## Elemental crystals compared by basal-plane Drude plasma energy, density of states near the Fermi level and mean nearest-neighbour distance

Each row of the table belongs to one of 8 elemental crystals and shows its basal-plane Drude plasma energy, density of states near the Fermi level and mean nearest-neighbour distance, as VASP 6.6.1 calculates them with AM05.

| crystal | basal-plane Drude plasma energy (eV) | DOS within 0.2 eV of the Fermi level (states/eV per atom) | mean nearest-neighbour distance (Å) |
|---|---|---|---|
| Be (hcp) | 6.22 | 0.1 | 2.2075 |
| Mg (hcp) | 7.45 | 0.4 | 3.1700 |
| Os (hcp) | 8.09 | 0.6 | 2.6632 |
| Ru (hcp) | 8.58 | 0.8 | 2.6244 |
| Hf (hcp) | 4.16 | 0.8 | 3.0912 |
| Ti (P6/mmm) | 3.24 | 1.0 | 2.6682 |
| Zr (hcp) | 3.93 | 1.0 | 3.1547 |
| Y (hcp) | 3.44 | 1.9 | 3.4937 |

When we move to crystals whose basal-plane Drude plasma energy is higher, the density of states near the Fermi level mostly becomes lower. Ru runs against this tendency: its basal-plane Drude plasma energy is higher than that of Be (8.58 eV against 6.22 eV), yet its density of states near the Fermi level is higher (0.8 states/eV per atom against 0.1 states/eV per atom).